For 8 films with (110) faces I calculated the surface energy, ionisation energy and band gap with PBEsol in Quantum ESPRESSO 7.5. The results are in the table that follows.

\begin{tabular}{lrrrrr}
\hline
crystal & crystal structure & film & surface energy (J/m²) & ionisation energy (eV) & band gap (eV) \\
\hline
ZrTiO4(110) & Pmc2\_1 & 3.6 Å & 0.41 & 7.4 & 3.8 \\
CsI(110) & CsCl type & 15.9 Å & 0.13 & 5.0 & 3.5 \\
Li2GeO3(110) & Cmc2\_1 & 14.3 Å & 0.92 & 6.0 & 3.4 \\
GeS2(110) & I-42d & 9.8 Å & 0.59 & 6.6 & 2.0 \\
BaO(110) & rock salt & 11.7 Å & 0.73 & 2.7 & 1.7 \\
TiO2(110) & rutile & 9.8 Å & 0.85 & 7.4 & 1.4 \\
InN(110) & zinc blende & 7.0 Å & 1.45 & 5.4 & 0.7 \\
ScPdSb(110) & half-Heusler & 4.4 Å & 1.31 & 4.0 & 0.5 \\
\hline
\end{tabular}

I find the largest band gap for ZrTiO4(110), 3.8 eV, and the smallest band gap for ScPdSb(110), 0.5 eV. Crystals with a higher surface energy tend to have a smaller band gap, though not in every case. I find that Li2GeO3(110) and BaO(110) break the tendency. Li2GeO3(110) has the higher surface energy (0.92 J/m² to 0.73 J/m²), while its band gap, 3.4 eV, is larger than that of BaO(110), 1.7 eV.